Log entry: defect formation energy and density of states near the Fermi level of point defects in crystals that contain silicon

I calculated the defect formation energy and density of states near the Fermi level of 10 point defects in crystals that contain silicon with r2SCAN in VASP 6.6.1, and the table below lists the results.

\begin{tabular}{lrrrr}
\hline
crystal & crystal structure & defect & defect formation energy (eV) & DOS within 0.4 eV of the Fermi level (states/eV per atom) \\
\hline
Si2Ge7Sn & R3m & Ge-on-Si antisite (next to 3 Ge and 1 Sn), cell of 40 atoms & -0.133 & 0.04 \\
Mo3Si5Ge & Fmm2 & Si vacancy (next to 3 Ge, 5 Mo and 2 Si), cell of 26 atoms & 2.652 & 0.38 \\
Si4Ge2SnC3 & P3m1 & C-on-Ge antisite (site 1 of 2), cell of 30 atoms & -1.121 & 0.10 \\
WMoSi4C6 & P3m1 & C vacancy (site 5 of 6), cell of 47 atoms & 2.040 & 0.31 \\
Nb10Si6C & P-31m & Nb interstitial, cell of 35 atoms & 5.191 & 0.46 \\
TiNbSiGe & Cm & H interstitial, cell of 33 atoms & 0.831 & 0.44 \\
Si5GeC4 & Imm2 & H interstitial, cell of 31 atoms & 0.629 & 0.05 \\
Co2NiSi6 & I4/mmm & Ni vacancy, cell of 35 atoms & 2.647 & 0.25 \\
Si5Ge3Sn6 & Cm & Si vacancy (next to 1 Ge and 3 Si), cell of 27 atoms & 2.065 & 0.23 \\
Hf2Ni2Si3 & Cmcm & Si vacancy (6-fold site), cell of 27 atoms & 3.319 & 0.42 \\
\hline
\end{tabular}

I get the lowest density of states near the Fermi level for the Ge-on-Si antisite in Si2Ge7Sn (0.04 states/eV per atom) and the highest density of states near the Fermi level for the Nb interstitial in Nb10Si6C (0.46 states/eV per atom). Where the density of states near the Fermi level is higher, the defect formation energy is usually higher too. The rule is not strict. Compare the H interstitial in TiNbSiGe and the Ni vacancy in Co2NiSi6. The density of states near the Fermi level of the H interstitial in TiNbSiGe is higher (0.44 states/eV per atom against 0.25 states/eV per atom), and still its defect formation energy is lower (0.831 eV against 2.647 eV). All defects are neutral, and the energies are for atoms exchanged with the pure elements.